### Calculated change in volume per atom and distance to the site's neighbours for point defects in crystals that contain germanium

Here are 9 point defects in crystals that contain germanium. For each one we give the change in volume per atom and distance to the site's neighbours, calculated with CHGNet 0.3.0 in the chgnet package.

```
crystal,crystal structure,defect,change in volume (%),mean distance to neighbours (Å)
Al2Ga2GeO8,C2/m,"N-doped, cell of 26 atoms",1.22,1.8013
HfTi2GeO8,P3,12.5% N,3.28,1.9189
Ge2SiN4,R3m,12.5% C,1.67,1.9621
Si11Ge,P-4m2,4.55% B,-3.43,2.0999
Si6Ge5C,Cm,6.67% P,-0.89,2.3069
Si3Ge,P2/m,"Al-doped, cell of 32 atoms",0.71,2.4987
SiGe,Amm2,"25% Sb, +1.5% biaxial strain in the (10-10) plane",6.24,2.6544
Si3Ge5,P3m1,3.33% Sb,1.02,2.6548
Nb3Ge,Pm-3n,12.5% Bi,1.64,3.0086
```

SiGe with 25% Sb has the largest change in volume per atom in the table, at 6.24 %. Si11Ge with 4.55% B has the smallest change in volume per atom, at -3.43 %. Sort the crystals by the distance to the site's neighbours, and the change in volume per atom shows no clear pattern. A similar distance to the site's neighbours does not mean a similar change in volume per atom. SiGe with 25% Sb and Si3Ge5 with 3.33% Sb show this: 2.6544 Å and 2.6548 Å for the distance to the site's neighbours, but 6.24 % and 1.02 % for the change in volume per atom.